**Table of maximum gap near the Fermi level and maximum atomic spin moment for point defects in crystals that contain germanium**

For 12 point defects in crystals that contain germanium, maximum gap near the Fermi level and maximum atomic spin moment were calculated with PBEsol using VASP 6.6.1. The results are given below.

\begin{tabular}{lrrrr}
\hline
crystal & crystal structure & defect & max. gap near the Fermi level (eV) & max. spin moment of an atom (μB) \\
\hline
Si2GeSnO8 & C2 & Fe-doped, cell of 48 atoms & 0.70 & 3.06 \\
SiGe2Sn3N8 & Pm & 16.7\% V & 1.21 & 0.78 \\
ZnGeO3 & R3c & Cu-doped, cell of 40 atoms & 0.57 & 0.61 \\
SiGeO4 & Pmn2\_1 & 6.25\% N & 1.66 & 0.55 \\
SiGe2SnO8 & Immm & Ge vacancy, cell of 35 atoms & 1.80 & 0.48 \\
Si3Ge3N8 & C2 & Ge vacancy (site 1 of 2), cell of 27 atoms & 2.29 & 0.46 \\
SiGe3O8 & C2 & 6.25\% Cl & 1.95 & 0.33 \\
Mg4Si2GeSnN8 & P1 & Mg-on-Si antisite (site 2 of 2), cell of 32 atoms & 2.58 & 0.24 \\
Si2GeO6 & C2 & Sb-doped, cell of 36 atoms & 2.37 & 0.22 \\
MgGa2GeN4 & Pmm2 & Bi-doped, +2\% biaxial strain in the (001) plane, cell of 32 atoms & 0.79 & 0.17 \\
Si2GeN4 & Cc & Bi-doped, cell of 28 atoms & 1.44 & 0.16 \\
Na3AlGeSe & Ima2 & Na vacancy (6-fold site), cell of 23 atoms & 0.40 & 0.15 \\
\hline
\end{tabular}

The largest maximum gap near the Fermi level in the table belongs to the Mg-on-Si antisite in Mg4Si2GeSnN8 (2.58 eV), the smallest to the Na vacancy in Na3AlGeSe (0.40 eV). In this set of crystals, maximum gap near the Fermi level shows no clear dependence on maximum atomic spin moment.